This update covers 8 crystals of three elements, with the maximum zone-centre phonon frequency without LO shift and volume per atom of each calculated with PBE in Quantum ESPRESSO 7.5.

\begin{tabular}{lrrr}
\hline
crystal & structure & max. phonon at Γ, no LO shift (cm⁻¹) & volume per atom (Å³) \\
\hline
Na2LiF3 & P-3m1 & 475 & 11.513 \\
CdCO3 & R-3c & 1354 & 12.060 \\
LaBO3 & P2\_1/m & 1235 & 13.148 \\
NbVO5 & Pmn2\_1 & 974 & 13.555 \\
Mg2TeS & P3m1 & 334 & 28.316 \\
MgCdSe2 & R3m & 270 & 28.378 \\
Hg2SeS & P3m1 & 224 & 28.861 \\
CaCd2Sb2 & P-3m1 & 156 & 29.300 \\
\hline
\end{tabular}

As a rough rule here, the higher the maximum zone-centre phonon frequency without LO shift, the smaller the volume per atom. Compare LaBO3 with Na2LiF3. The maximum zone-centre phonon frequency without LO shift is higher for LaBO3 (1235 cm⁻¹ against 475 cm⁻¹), but the volume per atom of LaBO3 is larger (13.148 Å³ against 11.513 Å³).